Summary of calculated volume per atom and density in crystals that contain zinc

For 6 crystals that contain zinc, the table gives the volume per atom and density. These are calculated values, obtained with PBE+U in VASP 6.6.1.

| crystal | volume per atom (Å³) | density (g/cm³) |
|---|---|---|
| Na6ZnS4 (P6_3mc) | 21.809 | 2.3 |
| ZnCdO2 (P-4m2) | 14.160 | 6.2 |
| ZnSnO2 (P-4m2) | 15.382 | 5.8 |
| ZnS (zinc blende) | 19.700 | 4.1 |
| MgZnCdSnO4 (Pmmm) | 12.781 | 6.2 |
| ZnCuRh4O8 (F-43m) | 11.260 | 7.0 |

Of all the crystals listed, Na6ZnS4 has the largest volume per atom (21.809 Å³) and ZnCuRh4O8 the smallest (11.260 Å³). The volume per atom and the density tend to move in opposite directions, so a larger volume per atom usually comes with a lower density.